**Calculated maximum zone-centre phonon frequency without LO shift, volume per atom and minimum optical phonon frequency for crystals of space group Pmm2**

Here are 12 crystals of space group Pmm2. For each one the table gives the maximum zone-centre phonon frequency without LO shift, volume per atom and minimum optical phonon frequency. These are calculated values, from PBE runs in the unnamed code.

| crystal | max. phonon at Γ, no LO shift (cm⁻¹) | volume per atom (Å³) | min. optical phonon at Γ (cm⁻¹) |
|---|---|---|---|
| TaVSnC | 693.5 | 17.476 | -29.18 |
| VGeSnC | 593.5 | 19.105 | -40.21 |
| In4SbAs2P | 288.4 | 30.372 | 40.75 |
| SrSn2PbO6 | 696.8 | 14.107 | 42.51 |
| ZrTi2VSi4 | 408.8 | 15.499 | 84.24 |
| Sr2HfTiO6 | 746.4 | 13.453 | -171.91 |
| AlGaIn2AsP3 | 378.0 | 24.185 | 64.23 |
| Si7C | 682.1 | 17.500 | 125.93 |
| Zr3HfS8 | 364.5 | 20.762 | -66.74 |
| MgZn2Se3 | 295.8 | 24.662 | 41.51 |
| GaIn5N6 | 588.4 | 15.302 | 64.96 |
| BaSrHf2O6 | 745.6 | 14.593 | 18.25 |

The volume per atom ranges from 13.453 Å³ for Sr2HfTiO6 to 30.372 Å³ for In4SbAs2P. Compare the maximum zone-centre phonon frequency without LO shift with the volume per atom. In most cases the crystal whose maximum zone-centre phonon frequency without LO shift is higher has the smaller volume per atom.

TaVSnC is an exception. Its maximum zone-centre phonon frequency without LO shift is higher than that of GaIn5N6 (693.5 cm⁻¹ against 588.4 cm⁻¹). Yet its volume per atom is larger: 17.476 Å³ against 15.302 Å³. Split the table in two. The 3 crystals that contain strontium have a mean volume per atom of 14.051 Å³. The others have a mean of 20.540 Å³. Look for negative frequencies first. Each one is an imaginary frequency, and even one is enough to show that the structure is unstable in this form.